For 15 crystals that contain phosphorus, we calculated the elastic constant C12 and minimum optical phonon frequency with PBEsol, using the unnamed code, and collect the results here.

\begin{tabular}{lrrr}
\hline
crystal & structure & C12 (GPa) & min. optical phonon at Γ (cm⁻¹) \\
\hline
In6PN5 & P3m1 & 92 & 33 \\
Cu2SiSnP4 & I-4 & 91 & 92 \\
In2AsP & R-3m & 51 & 97 \\
Al5As3P2 & R3m & 50 & 53 \\
In5AsP3N & R3m & 50 & 33 \\
Al2InAsP2 & P3m1 & 50 & 54 \\
AlGa2AsP2 & P3m1 & 49 & 63 \\
AlIn4As2P3 & R3m & 44 & 33 \\
GaIn5SbP5 & P3m1 & 44 & 25 \\
AlGaSbP & R3m & 41 & 66 \\
Al5Sb3P2 & R3m & 39 & 40 \\
In6Sb3As2P & P3m1 & 33 & 24 \\
AlBP2 & P-4m2 & 33 & 180 \\
AlGa4P5 & I-4m2 & 31 & 76 \\
Ga3CuP2Te2 & P-4m2 & 30 & 47 \\
\hline
\end{tabular}

In this table, elastic constant C12 and minimum optical phonon frequency show no clear relation. The highest minimum optical phonon frequency in the table belongs to AlBP2 (180 cm⁻¹), the lowest to In6Sb3As2P (24 cm⁻¹).

These results say nothing about whether each crystal can be made, and some are known only on paper.